The net spin moments per atom given below for 14 crystals that contain fluorine were obtained from PBE+U calculations performed with GPAW. Prior to these calculations, the geometries were optimised with PBE. The mean atomic mass is fixed by the chemical formula and is therefore not a result of the calculations.

| crystal | net moment per atom (μB) | mean atomic mass (u) |
|---|---|---|
| Fe2OF3 (Cmcm) | 1.500 | 30.78 |
| V3C2F (P-4m2) | 1.000 | 32.64 |
| LiMnF3 (P6_322) | 1.000 | 23.77 |
| LiMnF3 (Pccn) | 1.000 | 23.77 |
| VF2 (rutile) | 1.000 | 29.65 |
| MnZnF4 (Cmmm) | 0.833 | 32.72 |
| NaFeF3 (Cmcm) | 0.800 | 27.17 |
| NaCrF3 (Cmcm) | 0.800 | 26.40 |
| NaCoF3 (Cmcm) | 0.600 | 27.78 |
| AlGaFeF9 (P3m1) | 0.417 | 26.96 |
| Al2FeF9 (P-3m1) | 0.417 | 23.40 |
| Li2MnF6 (P-31c) | 0.333 | 20.31 |
| NaZr2CoF11 (C2/m) | 0.200 | 31.56 |
| CuSnF6 (R-3) | 0.125 | 37.03 |

The net spin moment per atom ranges from 0.125 μB for CuSnF6 to 1.500 μB for Fe2OF3. Within this set, the net spin moment per atom shows no systematic dependence on the mean atomic mass.